This table covers 10 crystals that contain silver. For each, it gives the degree of spin polarisation near the Fermi level, minimum optical phonon frequency and maximum zone-centre phonon frequency without LO shift, calculated with PBE in GPAW.

```json
[
  {"crystal": "MnAgSi (half-Heusler)", "degree of spin polarisation (%)": 69.02, "min. optical phonon at Γ (cm⁻¹)": 182, "max. phonon at Γ, no LO shift (cm⁻¹)": 234.9},
  {"crystal": "FeAg (P4/mmm)", "degree of spin polarisation (%)": 69.72, "min. optical phonon at Γ (cm⁻¹)": 142, "max. phonon at Γ, no LO shift (cm⁻¹)": 212.6},
  {"crystal": "Ag3Mo (Fm-3m)", "degree of spin polarisation (%)": 60.41, "min. optical phonon at Γ (cm⁻¹)": 123, "max. phonon at Γ, no LO shift (cm⁻¹)": 164.8},
  {"crystal": "Ag3Ru (Cu3Au type)", "degree of spin polarisation (%)": 18.80, "min. optical phonon at Γ (cm⁻¹)": 112, "max. phonon at Γ, no LO shift (cm⁻¹)": 179.1},
  {"crystal": "VAg3 (Cu3Au type)", "degree of spin polarisation (%)": 34.15, "min. optical phonon at Γ (cm⁻¹)": 104, "max. phonon at Γ, no LO shift (cm⁻¹)": 180.9},
  {"crystal": "FeAg3 (Cu3Au type)", "degree of spin polarisation (%)": 76.44, "min. optical phonon at Γ (cm⁻¹)": 100, "max. phonon at Γ, no LO shift (cm⁻¹)": 174.3},
  {"crystal": "TiAg3 (Cu3Au type)", "degree of spin polarisation (%)": 56.41, "min. optical phonon at Γ (cm⁻¹)": 92, "max. phonon at Γ, no LO shift (cm⁻¹)": 175.3},
  {"crystal": "CoCu2Ag (P4/mmm)", "degree of spin polarisation (%)": 66.59, "min. optical phonon at Γ (cm⁻¹)": 89, "max. phonon at Γ, no LO shift (cm⁻¹)": 234.6},
  {"crystal": "Co2Ag (CdI2 type)", "degree of spin polarisation (%)": 52.72, "min. optical phonon at Γ (cm⁻¹)": 66, "max. phonon at Γ, no LO shift (cm⁻¹)": 280.9},
  {"crystal": "CeCuAgGe2 (I-4m2)", "degree of spin polarisation (%)": 78.44, "min. optical phonon at Γ (cm⁻¹)": 44, "max. phonon at Γ, no LO shift (cm⁻¹)": 252.0}
]
```

Here, knowing the maximum zone-centre phonon frequency without LO shift says little about the degree of spin polarisation near the Fermi level. The degree of spin polarisation near the Fermi level ranges from 18.80 % for Ag3Ru to 78.44 % for CeCuAgGe2.